# A table of change in volume per atom, distance to the site's neighbours, substitution energy and maximum gap near the Fermi level for point defects in crystals that contain oxygen

Here we look at 9 point defects in crystals that contain oxygen. For each one, the table gives the change in volume per atom, distance to the site's neighbours, substitution energy and maximum gap near the Fermi level as calculated with PBE using VASP 6.6.1.

```
crystal,crystal structure,defect,change in volume (%),mean distance to neighbours (Å),substitution energy (eV),max. gap near the Fermi level (eV)
Zn2Al3GaO8,R-3m,"Mg-doped, cell of 28 atoms",-0.1,1.9735,-2.563,3.57
Li2HfWO6,R3,"Na-doped, cell of 40 atoms",2.2,2.1966,0.767,2.94
SrTiO3,cubic perovskite,"Pb-doped, cell of 35 atoms",0.3,2.8110,4.291,1.83
ZrCd2O4,spinel,"Cl-doped, cell of 28 atoms",5.9,2.7227,2.262,1.70
LiCuO,I4/mmm,"Zn-doped, cell of 36 atoms",1.3,2.3505,2.916,0.77
ZrSiO4,I-4m2,"Ta-doped, −3.6% biaxial strain in the (001) plane, cell of 30 atoms",-0.5,1.9461,3.071,3.01
TiSiO4,Cmmm,"V-doped, cell of 24 atoms",-1.1,1.9358,1.941,0.39
MgZnO2,P3m1,"Al-doped, cell of 32 atoms",-0.1,1.8184,-2.450,1.44
Li3PO4,Pmn2_1,"Na-doped, cell of 32 atoms",2.9,2.2555,0.733,5.73
```

As a general pattern, the change in volume per atom tends to be larger where the distance to the site's neighbours is larger. Some crystals may not follow it. Exceptions do occur, such as Pb-doped SrTiO3 compared with Na-doped Li3PO4. With 2.8110 Å against 2.2555 Å, Pb-doped SrTiO3 has the larger distance to the site's neighbours, but its change in volume per atom (0.3 %) is smaller than that of Na-doped Li3PO4 (2.9 %). Among these crystals, Pb-doped SrTiO3 has the largest distance to the site's neighbours (2.8110 Å). The smallest value, 1.8184 Å, is found for Al-doped MgZnO2. The defects are neutral, and their energies are for atoms exchanged with the pure elements.